Computed band gap and lattice parameter b: crystals of space group Pmn2_1 that contain silver

In the table, 8 crystals of space group Pmn2_1 that contain silver are given with their band gap and lattice parameter b, which were obtained from r2SCAN calculations in GPAW.

```
crystal     band gap (eV)  b (Å)
InCuAg2               0.0   5.02
CuAg2Sb               0.0   5.27
GaCd2AgS4             1.5   6.93
Ag2SiSn               0.0   6.42
CuAg2Sn               0.0   5.01
CdAg2GeS4             1.0   7.11
Mg2GaAgSe4            2.1   7.11
GaAgHg2S4             0.6   6.99
```

For GaCd2AgS4 and GaAgHg2S4, almost equal values of lattice parameter b are found, 6.93 Å and 6.99 Å, while the band gap differs clearly: 1.5 eV against 0.6 eV. Crystals with a larger lattice parameter b tend to have a larger band gap as well. CdAg2GeS4 and GaCd2AgS4 go against this. Although the lattice parameter b of CdAg2GeS4 (7.11 Å) is larger than that of GaCd2AgS4 (6.93 Å), a smaller band gap is obtained for CdAg2GeS4: 1.0 eV against 1.5 eV. Among the listed crystals, 3 contain gallium. Their mean band gap is 1.4 eV, against 0.2 eV for the others.